Table of calculated band gap and density for crystals with the rock-salt structure

Listed below are the band gap and density of 8 crystals with the rock-salt structure, as calculated with r2SCAN+D4 using VASP. Unlike the other columns, the mean atomic mass is not obtained from the calculations but from the formula of each crystal.

```
crystal  band gap (eV)  density (g/cm³)  mean atomic mass (u)
TmAs               0.0            8.450                 121.9
KI                 4.6            3.138                  83.0
GaTe               0.0            6.624                  98.7
RbBr               4.9            3.343                  82.7
RbF                6.4            3.902                  52.2
KCl                5.9            2.013                  37.3
CdTe               0.0            7.166                 120.0
NaCl               6.1            2.266                  29.2
```

The mean atomic masses and densities in the table are broadly correlated: crystals with a higher mean atomic mass mostly show a higher density. One deviation from the trend is found when KI is compared with RbF: with a higher mean atomic mass (83.0 u against 52.2 u), KI nevertheless has a density that is lower (3.138 g/cm³ against 3.902 g/cm³). Since density is the mean atomic mass divided by the volume per atom, the lower density of KI relative to RbF results from the larger volume taken up by its atoms (43.92 Å³ against 22.23 Å³), despite their greater mass. The highest density in the table is found for TmAs, at 8.450 g/cm³, and the lowest for KCl, at 2.013 g/cm³.